MACE 0.3.16 calculations with MACE-MPA-0 supplied the Young's modulus and bulk modulus of the 7 crystals that contain tantalum tabulated below. Mean atomic masses in the table come directly from the formulas, not from the calculations.

| crystal | structure | mean atomic mass (u) | Young's modulus (GPa) | bulk modulus (GPa) |
|---|---|---|---|---|
| TaNb3P4 | Pm | 73 | 108.99 | 73 |
| LiTa2AgO6 | R3 | 57 | 163.02 | 112 |
| Li2TaOsO6 | R3 | 48 | 184.66 | 122 |
| TaAlCo2 | P4/mmm | 81 | 186.01 | 207 |
| Hf7TaC5 | Cm | 115 | 253.16 | 191 |
| TiTa2NbV2C4 | Pm | 65 | 288.27 | 253 |
| Ta2VWC2 | P3m1 | 103 | 328.04 | 285 |

A higher Young's modulus goes, on the whole, with a higher bulk modulus. Hf7TaC5 runs against this tendency: its Young's modulus of 253.16 GPa is higher than that of TaAlCo2 (186.01 GPa), yet its bulk modulus, 191 GPa, is lower than the 207 GPa of TaAlCo2. A mean bulk modulus of 243 GPa holds for the 3 crystals that contain carbon. For the remaining crystals it is 128 GPa.

As with all calculations of this kind, the results do not show whether each crystal can be made, and some exist only on paper.